For 6 sheets that contain tungsten, the band gap, ionisation energy and electron affinity given here were computed with r2SCAN+rVV10, using VASP 6.6.1. All structures were first relaxed with PBE+D3(BJ), and the properties were then calculated on those geometries.

| crystal | form | band gap (eV) | ionisation energy (eV) | electron affinity (eV) |
|---|---|---|---|---|
| WMoS4 | single layer | 1.92 | 6.0 | 4.100 |
| WS2 | turned 180°, S over W | 1.48 | 5.5 | 3.977 |
| WSe2 | 2 layers | 1.39 | 5.2 | 3.784 |
| W2TeSe3 | 2 layers | 1.13 | 4.6 | 3.502 |
| WMoSe4 | 3 layers | 1.09 | 5.1 | 4.044 |
| WMoO4 | 2 layers | 1.05 | 6.7 | 5.654 |

No consistent pattern links the band gap to the electron affinity among these crystals. Although WMoS4 and WMoSe4 are almost equal in electron affinity (4.100 eV and 4.044 eV), they differ markedly in band gap (1.92 eV and 1.09 eV).